For 7 crystals that contain carbon, the table gives densities. The values come from PBE calculations run in the unnamed plane-wave code. Mean atomic masses come straight from the formulas, not from the calculations.

| crystal | structure | density (g/cm³) | mean atomic mass (u) |
|---|---|---|---|
| TaC | rock salt | 14.29 | 96 |
| SnC2 | R-3m | 5.79 | 48 |
| Zr4Al2C | I4/mmm | 5.00 | 62 |
| Nb2C3 | P4/mmm | 4.99 | 44 |
| ScC2 | P6_3/mmc | 4.21 | 23 |
| Be3CCl2 | P-3m1 | 1.91 | 18 |
| Mg2C | I4/mmm | 1.83 | 20 |

Crystals with a higher mean atomic mass mostly have a higher density as well. Zr4Al2C and SnC2 go against this: Zr4Al2C has the higher mean atomic mass of the two (62 u against 48 u), yet its density is lower, 5.00 g/cm³ against 5.79 g/cm³. Zr4Al2C is the less dense of the two even with heavier atoms. The reason is the room they take, 20.5 Å³ per atom compared with 13.7 Å³ for SnC2, because density is mass per atom over volume per atom. At the top of the range in density stands TaC with 14.29 g/cm³. At the bottom stands Mg2C with 1.83 g/cm³.